Here are 9 crystals of space group P4/nmm. For each one we give the longitudinal speed of sound, bulk modulus and lattice parameter a, calculated with r2SCAN in VASP.

```
crystal  longitudinal speed of sound (km/s)  bulk modulus (GPa)   a (Å)
CsMgBi                                  2.5               17.41  5.0320
RbMgBi                                  2.8               20.25  4.9715
KCdBi                                   2.5               22.05  4.9351
KMgBi                                   3.0               22.25  4.8988
KMgSb                                   3.8               25.32  4.8201
SrMgSi                                  5.5               45.62  4.5326
ThSbTe                                  3.7               73.06  4.4500
ZrSiS                                   7.3              133.22  3.5490
ZrAg                                    4.7              115.19  3.4811
```

The lattice parameter a and the bulk modulus mostly move in opposite directions here. Where the lattice parameter a is larger, the bulk modulus is usually lower. The tendency does not always hold. For ZrSiS the lattice parameter a is 3.5490 Å, for ZrAg it is 3.4811 Å. The bulk modulus of ZrSiS is 133.22 GPa, which is higher than the 115.19 GPa of ZrAg. The 5 crystals that contain magnesium have a mean bulk modulus of 26.17 GPa. For the others the mean is 85.88 GPa. In the series KMgBi 22.25 GPa, RbMgBi 20.25 GPa, CsMgBi 17.41 GPa, one element moves down its group. The bulk modulus goes down every time.